The table below lists the Debye temperature, elastic constant C13, bulk modulus and density of 18 crystals of space group I4/m, all calculated with SevenNet-l3i5 in SevenNet.

```
crystal    elastic Debye temperature (K)  C13 (GPa)  bulk modulus (GPa)  density (g/cm³)
Ru4W                              346.33        263               293.2            13.56
VW4N5                             291.98        263               291.3            14.07
CoNi2Pt12                         263.77        236               261.6            18.78
Co2NiPt12                         274.23        230               257.3            18.74
Ti4CrN5                           704.39        161               254.1             5.49
Hf4CrN5                           372.58        166               248.1            12.16
CoNi4                             493.50        185               221.8             9.01
CrNi4                             465.17        190               221.8             8.72
Zr4CrN5                           535.83        129               211.7             6.90
Pd4W                              275.27        176               200.5            13.33
Mg4ZnO5                           725.39        102               149.8             4.13
Mg4VO5                            724.30         87               136.9             3.82
Ba2HfPbO6                         259.20         93               133.5             8.05
Nb5Se4                            251.05         71                92.2             7.48
Ti5Se4                            313.04         55                81.5             5.54
Hf5Se4                            221.03         62                81.1            10.20
Zr5Se4                            265.22         48                68.8             6.25
Mg5TeS4                           419.69         42                65.6             3.21
```

Compare Ti5Se4 55 GPa, Zr5Se4 48 GPa, Hf5Se4 62 GPa. These crystals differ in one element only, taken from successive periods of the same group, yet the elastic constant C13 does not move steadily one way. If you sort the table by bulk modulus, you will find that a higher bulk modulus generally means a higher elastic constant C13. Look at Ti4CrN5 and CoNi4 to see that the rule is not strict: Ti4CrN5 has a higher bulk modulus (254.1 GPa against 221.8 GPa), but a lower elastic constant C13 (161 GPa against 185 GPa). The mean elastic constant C13 is 234 GPa for the 3 crystals that contain tungsten and 124 GPa for all other crystals in the table.